The following values of the density, maximum zone-centre phonon frequency without LO shift, lattice parameter a and maximum atomic spin moment refer to 6 crystals with the antifluorite structure and were obtained from PBEsol calculations performed with VASP.

```
crystal  density (g/cm³)  max. phonon at Γ, no LO shift (cm⁻¹)  a (Å)  max. spin moment of an atom (μB)
Co2Si              6.848                                434.34   5.21                             0.269
Fe2Ni              7.197                                274.27   5.40                             2.739
Cu2Ru              8.398                                229.29   5.65                             1.343
Ta2Co             13.825                                226.96   5.87                             0.534
Al2Mo              4.562                                282.79   6.02                             0.575
Ag2Ru              9.243                                191.66   6.11                             1.622
```

In general, a higher maximum zone-centre phonon frequency without LO shift goes together with a lower density in this set, although the relation is not strict. One departure from this pattern concerns Co2Si and Al2Mo. The maximum zone-centre phonon frequency without LO shift of Co2Si is higher (434.34 cm⁻¹ against 282.79 cm⁻¹), while its density is higher (6.848 g/cm³ against 4.562 g/cm³).